For 19 crystals that contain palladium we have calculated the formation energy, maximum zone-centre phonon frequency without LO shift and volume per atom with PET-OMAD-S, using UPET, and the results are collected in the following table.

<table>
<tr><th>crystal</th><th>formation energy (eV/atom)</th><th>max. phonon at Γ, no LO shift (cm⁻¹)</th><th>volume per atom (Å³)</th></tr>
<tr><td>NaScPd2 (P4/mmm)</td><td>−0.535</td><td>245.03</td><td>18.352</td></tr>
<tr><td>Ag2PdSn (Pmmn)</td><td>−0.216</td><td>180.13</td><td>17.127</td></tr>
<tr><td>Pd2W (I4/mmm)</td><td>0.034</td><td>224.92</td><td>14.830</td></tr>
<tr><td>SrPd2P2 (I4/mmm)</td><td>−0.898</td><td>377.92</td><td>17.152</td></tr>
<tr><td>In2PdSn2 (I4mm)</td><td>−0.186</td><td>127.14</td><td>22.645</td></tr>
<tr><td>PdPtSi2 (Pmn2_1)</td><td>−0.690</td><td>395.63</td><td>14.703</td></tr>
<tr><td>In7Au4Pd (P-43m)</td><td>−0.196</td><td>160.38</td><td>22.387</td></tr>
<tr><td>ScAlPd2 (Heusler)</td><td>−0.955</td><td>267.75</td><td>15.661</td></tr>
<tr><td>Cu3Pd (Cu3Au type)</td><td>−0.096</td><td>244.31</td><td>12.207</td></tr>
<tr><td>Y2InPdGe4 (P4/mmm)</td><td>−0.572</td><td>216.72</td><td>19.338</td></tr>
<tr><td>TaPdGe (P4/nmm)</td><td>−0.289</td><td>228.71</td><td>16.425</td></tr>
<tr><td>HfPd2Si2 (I4/mmm)</td><td>−0.796</td><td>567.42</td><td>15.324</td></tr>
<tr><td>PdSeS (Pca2_1)</td><td>−0.301</td><td>368.68</td><td>19.770</td></tr>
<tr><td>Al4AuPd (R-3m)</td><td>−0.533</td><td>281.50</td><td>17.517</td></tr>
<tr><td>ZnAl2Pd (Heusler)</td><td>−0.348</td><td>240.14</td><td>14.433</td></tr>
<tr><td>Ag3PdSn4 (P2/m)</td><td>−0.126</td><td>204.36</td><td>21.722</td></tr>
<tr><td>PdPt3Ge4 (Pm)</td><td>−0.518</td><td>245.34</td><td>16.069</td></tr>
<tr><td>AgPd2Sn (F-43m)</td><td>−0.285</td><td>178.45</td><td>16.399</td></tr>
<tr><td>AuPdPb8 (C222)</td><td>−0.070</td><td>126.77</td><td>27.808</td></tr>
</table>

In the table, Pd2W has the highest formation energy and ScAlPd2 the lowest, with values of 0.034 eV/atom and −0.955 eV/atom respectively. We can see a general tendency here: where the maximum zone-centre phonon frequency without LO shift is higher, the formation energy is mostly lower. Looking closely, Pd2W and In7Au4Pd do not fit the pattern. The maximum zone-centre phonon frequency without LO shift is 224.92 cm⁻¹ for Pd2W and 160.38 cm⁻¹ for In7Au4Pd, while the formation energy is 0.034 eV/atom for Pd2W and −0.196 eV/atom for In7Au4Pd, so the formation energy of Pd2W is higher. Among the crystals, 3 contain aluminium. Their formation energy averages −0.612 eV/atom, and that of the others averages −0.359 eV/atom.